# Silver vacancies: outward shift of the neighbours and maximum shift of a host atom

Below are EAM results for 10 silver vacancies. The calculations were run in LAMMPS 22 Jul 2025 and give the outward shift of the neighbours and maximum shift of a host atom of each crystal.

| crystal | crystal structure | defect | mean outward shift of neighbours (Å) | max. shift of a host atom (Å) |
|---|---|---|---|---|
| AgAu2 | Immm | Ag vacancy, cell of 26 atoms | -0.037 | 0.09 |
| Al6Ag | C2/m | Ag vacancy, cell of 27 atoms | -0.079 | 0.10 |
| Ag | P6_3/mmc | Ag vacancy (site 1 of 2), cell of 35 atoms | -0.010 | 0.01 |
| Ag5Au | P-3m1 | Ag vacancy (site 2 of 3), cell of 23 atoms | -0.028 | 0.06 |
| Ti2Ag | I4/mmm | Ag vacancy, cell of 26 atoms | -0.028 | 0.05 |
| Ag2Au | Cm | Ag vacancy (site 2 of 8), cell of 35 atoms | -0.031 | 0.09 |
| Ag3Pd | Cu3Au type | Ag vacancy, cell of 31 atoms | -0.040 | 0.07 |
| AgAu3 | R-3m | Ag vacancy, cell of 31 atoms | -0.026 | 0.06 |
| AlCu2Ag | P3m1 | Ag vacancy, cell of 35 atoms | -0.049 | 0.06 |
| Ag3Au5 | I4/mmm | Ag vacancy (next to 4 Ag and 8 Au), cell of 31 atoms | -0.047 | 0.09 |

Of all crystals listed, the Ag vacancy in Al6Ag has the largest maximum shift of a host atom (0.10 Å). The Ag vacancy in Ag has the smallest maximum shift of a host atom (0.01 Å). Crystals with a larger outward shift of the neighbours tend to have a smaller maximum shift of a host atom. The trend is not strict. The Ag vacancy in Ag2Au and the Ag vacancy in AlCu2Ag run against this trend. The Ag vacancy in Ag2Au has the larger outward shift of the neighbours (-0.031 Å against -0.049 Å). Yet its maximum shift of a host atom is larger, at 0.09 Å against 0.06 Å.